Table of longitudinal speed of sound, elastic constant C33 and bulk modulus for crystals that contain palladium

PET-OMAD-S calculations in UPET 0.3.1 supply the longitudinal speed of sound, elastic constant C33 and bulk modulus for the 9 crystals that contain palladium of this table.

```
crystal  structure  longitudinal speed of sound (km/s)  C33 (GPa)  bulk modulus (GPa)
PdS       P4_2/mmc                                 4.5      228.0                 105
AuPd4         R-3m                                 4.1      267.6                 184
InCuPd2      P-6m2                                 4.1      239.6                 131
PdIrO2        R-3m                                 4.9      380.1                 204
Pd2TeSe      P-6m2                                 3.9      171.3                 119
PdO       P4_2/mmc                                 5.1      325.3                 167
V2Pd        P4/nmm                                 5.5      233.7                 188
HgPd5         P3m1                                 4.1      273.9                 173
InAu2Pd       P3m1                                 3.3      217.4                 125
```

PdIrO2 has the highest elastic constant C33 in the table (380.1 GPa). The lowest belongs to Pd2TeSe (171.3 GPa). The bulk modulus and the elastic constant C33 mostly rise together across the table. V2Pd has a higher bulk modulus than PdO (188 GPa against 167 GPa). Its elastic constant C33, at 233.7 GPa, is nevertheless lower than the 325.3 GPa of PdO.